Point defects in crystals that contain titanium, computed maximum gap near the Fermi level and maximum atomic spin moment

This entry records calculated maximum gap near the Fermi level and maximum atomic spin moment for 10 point defects in crystals that contain titanium. All values were obtained with PBEsol as implemented in CP2K 2026.2.

| crystal | crystal structure | defect | max. gap near the Fermi level (eV) | max. spin moment of an atom (μB) |
|---|---|---|---|---|
| BaTiO3 | Amm2 | 25% Cd | 2.501 | 0.0 |
| SrHfTiPbO6 | I-4 | V-doped, cell of 40 atoms | 1.660 | 1.0 |
| SrCaTi2O6 | I-42m | Ti-on-Ca antisite, cell of 40 atoms | 2.404 | 0.0 |
| TiO2 | I4_1/amd | Lu-doped, cell of 30 atoms | 2.055 | 0.1 |
| TiCd2SnO6 | R3 | Ga-doped, cell of 40 atoms | 2.149 | 0.1 |
| Sr2ZrTiO6 | I4/m | 16.7% N | 1.434 | 0.8 |
| BaSrTi2O6 | I4mm | P-doped, cell of 40 atoms | 0.408 | 0.8 |
| HfTiO4 | Pmn2_1 | Sb-doped, cell of 24 atoms | 1.864 | 0.5 |
| MgTiGeO5 | Amm2 | Ag-doped, cell of 48 atoms | 1.160 | 0.4 |
| Sc2Ti2O7 | C2/m | 25% Pb | 1.545 | 0.4 |

Crystals with a larger maximum atomic spin moment tend to have a smaller maximum gap near the Fermi level. Comparing V-doped SrHfTiPbO6 with Ag-doped MgTiGeO5 gives a counterexample. The maximum atomic spin moment is larger for V-doped SrHfTiPbO6 (1.0 μB against 0.4 μB), while the maximum gap near the Fermi level is larger (1.660 eV against 1.160 eV). Taking the 4 crystals that contain strontium as a group gives a mean maximum atomic spin moment of 0.7 μB, compared with 0.2 μB for the rest of the table.